### A table of lattice parameter a, effective electron mass, formation energy and electronic permittivity for crystals of space group I-4

The table we put together listed the lattice parameter a, effective electron mass, formation energy and electronic permittivity of 10 crystals of space group I-4, all calculated with r2SCAN+D3(BJ) in the unnamed plane-wave code.

\begin{tabular}{lrrrr}
\hline
crystal & a (Å) & electron mass (mₑ) & formation energy (eV/atom) & electronic relative permittivity \\
\hline
CaMgAlAgS4 & 5.92 & 0.3 & -1.4601 & 4.40 \\
Mg2SiGeN4 & 4.62 & 0.6 & -1.0795 & 4.40 \\
CuAg2PS4 & 5.62 & 0.2 & -0.3460 & 7.41 \\
BaCaW2S8 & 6.33 & 1.0 & -1.2130 & 5.83 \\
LiGa2AgSe4 & 5.91 & 0.2 & -0.7915 & 6.35 \\
HfGe5N8 & 6.94 & 0.2 & -0.3620 & 5.64 \\
Ca2SiGeN4 & 5.32 & 0.4 & -1.1875 & 4.92 \\
ScAlCuAgS4 & 5.58 & 1.6 & -1.1689 & 6.42 \\
Cd2SiGeN4 & 4.85 & 0.2 & -0.4568 & 5.64 \\
YScV2O8 & 4.93 & 2.2 & -3.2080 & 5.08 \\
\hline
\end{tabular}

We saw effective electron mass run against formation energy in the main, so that a higher formation energy usually went with a smaller effective electron mass. One exception was ScAlCuAgS4 against CaMgAlAgS4. ScAlCuAgS4 had the higher formation energy (−1.1689 eV/atom against −1.4601 eV/atom), yet its effective electron mass was larger, 1.6 mₑ against 0.3 mₑ.